The table below lists the effective hole mass, lattice parameter a, band gap and density of 8 crystals of space group I-42d, all calculated with PBEsol in CP2K 2026.2.

\begin{tabular}{lrrrr}
\hline
crystal & hole mass (mₑ) & a (Å) & band gap (eV) & density (g/cm³) \\
\hline
AgPN2 & 1.25 & 4.82 & 1.9 & 6.31 \\
LiPN2 & 1.20 & 4.55 & 3.7 & 2.92 \\
NaGaS2 & 0.59 & 6.39 & 2.4 & 2.87 \\
LiGaS2 & 0.57 & 5.56 & 2.9 & 2.94 \\
LiGaSe2 & 0.41 & 5.86 & 1.9 & 4.17 \\
AlAuS2 & 0.38 & 5.55 & 0.6 & 5.82 \\
LiInTe2 & 0.34 & 6.45 & 1.3 & 4.74 \\
LiGaTe2 & 0.31 & 6.34 & 1.6 & 4.61 \\
\hline
\end{tabular}

As a rule of thumb for this set, the larger the effective hole mass, the larger the band gap, with some exceptions. An example that goes the other way: the effective hole mass of AgPN2 (1.25 mₑ) is larger than that of LiGaS2 (0.57 mₑ), and still AgPN2 has a smaller band gap, 1.9 eV compared with 2.9 eV.